The table below lists the gap between filled and empty levels and outward shift of the neighbours of 13 point defects in crystals that contain zirconium, all calculated with PBEsol in Quantum ESPRESSO.

```json
[
  {"crystal": "ZrSiC2", "crystal structure": "P3m1", "defect": "Zr vacancy (site 1 of 4), cell of 47 atoms", "gap between filled and empty levels (eV)": 0.00, "mean outward shift of neighbours (Å)": -0.197},
  {"crystal": "Zr2SiGeO8", "crystal structure": "I-4", "defect": "O vacancy (next to 1 Si), cell of 23 atoms", "gap between filled and empty levels (eV)": 2.03, "mean outward shift of neighbours (Å)": -0.191},
  {"crystal": "Zr4Ru2N", "crystal structure": "Fd-3m", "defect": "Zr vacancy (6-fold site), cell of 27 atoms", "gap between filled and empty levels (eV)": 0.00, "mean outward shift of neighbours (Å)": -0.149},
  {"crystal": "ZrTiPb2O6", "crystal structure": "P4mm", "defect": "Zr-on-Pb antisite (site 2 of 2), cell of 30 atoms", "gap between filled and empty levels (eV)": 0.00, "mean outward shift of neighbours (Å)": -0.094},
  {"crystal": "Zr2HfTiO8", "crystal structure": "Cmmm", "defect": "Ti-on-Zr antisite, cell of 24 atoms", "gap between filled and empty levels (eV)": 2.56, "mean outward shift of neighbours (Å)": -0.085},
  {"crystal": "ZrHf3O8", "crystal structure": "P-4m2", "defect": "Zr-on-Hf antisite (site 2 of 2), cell of 48 atoms", "gap between filled and empty levels (eV)": 4.35, "mean outward shift of neighbours (Å)": 0.006},
  {"crystal": "ZrHfO4", "crystal structure": "Pc", "defect": "Zr-on-Hf antisite, cell of 24 atoms", "gap between filled and empty levels (eV)": 3.72, "mean outward shift of neighbours (Å)": 0.009},
  {"crystal": "BaZr2PbO6", "crystal structure": "Pmm2", "defect": "O vacancy (2-fold site), cell of 29 atoms", "gap between filled and empty levels (eV)": 0.81, "mean outward shift of neighbours (Å)": 0.050},
  {"crystal": "Sr2ZrHfO6", "crystal structure": "Pmna", "defect": "Zr vacancy, cell of 39 atoms", "gap between filled and empty levels (eV)": 0.00, "mean outward shift of neighbours (Å)": 0.064},
  {"crystal": "BaZrO3", "crystal structure": "cubic perovskite", "defect": "Zr vacancy, cell of 34 atoms", "gap between filled and empty levels (eV)": 0.00, "mean outward shift of neighbours (Å)": 0.120},
  {"crystal": "ZrTiO4", "crystal structure": "Pnc2", "defect": "Zr-on-Ti antisite, cell of 24 atoms", "gap between filled and empty levels (eV)": 3.24, "mean outward shift of neighbours (Å)": 0.129},
  {"crystal": "Zr3HfO8", "crystal structure": "I-42m", "defect": "Zr vacancy (site 1 of 2), cell of 23 atoms", "gap between filled and empty levels (eV)": 0.00, "mean outward shift of neighbours (Å)": 0.223},
  {"crystal": "ZrTi3O8", "crystal structure": "C222", "defect": "Ti vacancy (site 2 of 2), cell of 35 atoms", "gap between filled and empty levels (eV)": 0.00, "mean outward shift of neighbours (Å)": 0.231}
]
```

The outward shift of the neighbours ranges from -0.197 Å for the Zr vacancy in ZrSiC2 up to 0.231 Å for the Ti vacancy in ZrTi3O8. In this table, the gap between filled and empty levels and the outward shift of the neighbours show no clear relation.